Below are elastic constant C44, minimum optical phonon frequency and longitudinal speed of sound of 10 crystals that contain carbon, all computed with PET-MAD-S 1.6 using UPET.

| crystal | structure | C44 (GPa) | min. optical phonon at Γ (cm⁻¹) | longitudinal speed of sound (km/s) |
|---|---|---|---|---|
| Cr2CO | P-6m2 | 209.94 | 213 | 8.91 |
| Nb2WCN2 | P3m1 | 203.34 | 141 | 7.22 |
| ZrV3C4 | R-3m | 196.15 | 142 | 8.72 |
| Sn5C3 | P-43m | 51.08 | 76 | 4.69 |
| Si5SnC6 | P3m1 | 125.65 | 92 | 9.90 |
| SiC | wurtzite | 144.37 | 262 | 11.64 |
| HfTa3C4 | Pm-3m | 103.45 | 91 | 5.68 |
| TiNbAlC | P-6m2 | 138.73 | 94 | 7.73 |
| Mo2SiC | R-3m | 123.08 | 148 | 6.32 |
| WMoC | P3m1 | 112.98 | 143 | 5.93 |

Values of longitudinal speed of sound run from 4.69 km/s (Sn5C3) up to 11.64 km/s (SiC). A higher elastic constant C44 mostly goes with a higher longitudinal speed of sound.

Compared with Si5SnC6, Nb2WCN2 has a higher elastic constant C44 (203.34 GPa, 125.65 GPa) and still a lower longitudinal speed of sound (7.22 km/s, 9.90 km/s). Mean longitudinal speed of sound: 9.29 km/s for the 3 crystals that contain silicon, 6.98 km/s for the others.